# Summary of volume per atom and Young's modulus across crystals that contain zirconium

For 10 crystals that contain zirconium, the table lists volume per atom and Young's modulus. These are calculated values, obtained with SevenNet-l3i5+D3(BJ) in SevenNet 0.13.0. The mean atomic mass follows from the formula alone and needs no calculation of this kind.

| crystal | structure | volume per atom (Å³) | mean atomic mass (u) | Young's modulus (GPa) |
|---|---|---|---|---|
| ZrHfCl4F4 | P2 | 22.3 | 49 | 12.6 |
| ZrHfCl8 | P2 | 27.5 | 55 | 18.3 |
| ZrHfSn2Se2S6 | P3m1 | 22.9 | 71 | 46.9 |
| ZrS2 | CdI2 type | 22.0 | 52 | 64.2 |
| ZrHfTiSnO8 | P2 | 13.6 | 47 | 113.3 |
| ZrHf3O8 | C222 | 14.2 | 63 | 117.3 |
| BaSrZr2O6 | Pmm2 | 14.9 | 50 | 198.4 |
| ZrGeO4 | I4_1/amd | 12.0 | 38 | 212.5 |
| ZrHfGe2O8 | I-4m2 | 11.8 | 45 | 223.4 |
| ZrHfO4 | Cmmm | 12.9 | 56 | 236.0 |

The Young's modulus ranges from 12.6 GPa for ZrHfCl4F4 up to 236.0 GPa for ZrHfO4. The table suggests that the Young's modulus tends to be lower in crystals whose volume per atom is larger, at least as a rule. The trend breaks down for BaSrZr2O6 and ZrHfTiSnO8. Although BaSrZr2O6 has the larger volume per atom of the two (14.9 Å³ and 13.6 Å³), its Young's modulus is higher than that of ZrHfTiSnO8 (198.4 GPa and 113.3 GPa). If you take the 6 crystals that contain oxygen, their mean Young's modulus comes to 183.5 GPa, against 35.5 GPa for the remainder.